For 10 crystals of space group F-43m, the Debye temperature and Poisson's ratio were calculated with MACE-MPA-0+D3(BJ). The program used was MACE. The table below shows the results.

```
crystal,elastic Debye temperature (K),Poisson's ratio
BaSrHfTiO6,542.78,0.25
ZnGa4CdO8,465.60,0.34
SnSiO4,368.54,0.39
Zn4SiSnO8,429.18,0.37
ZnIn4CdO8,377.86,0.34
SiCO4,804.68,0.33
ZnAl4CdO8,614.34,0.32
ZnSO4,255.71,0.43
TiMnIrGe,387.89,0.32
ZnTeO4,170.86,0.45
```

The Debye temperature is highest for SiCO4, at 804.68 K, and lowest for ZnTeO4, at 170.86 K. In general, the Poisson's ratio is lower where the Debye temperature is higher, although there are exceptions. ZnGa4CdO8 and TiMnIrGe do not follow this tendency. ZnGa4CdO8 has the higher Debye temperature (465.60 K against 387.89 K), but its Poisson's ratio is higher (0.34 against 0.32). The tendency also fails for SiCO4 and BaSrHfTiO6. SiCO4 has the higher Debye temperature of the two (804.68 K and 542.78 K), yet the Poisson's ratio of SiCO4, 0.33, is higher than the 0.25 of BaSrHfTiO6. Consider the series ZnAl4CdO8 614.34 K, ZnGa4CdO8 465.60 K, ZnIn4CdO8 377.86 K. One element is replaced by the next one down the same group, and each time the Debye temperature decreases.

Some of these crystals exist only on paper. Calculations like these do not show which of them can be made.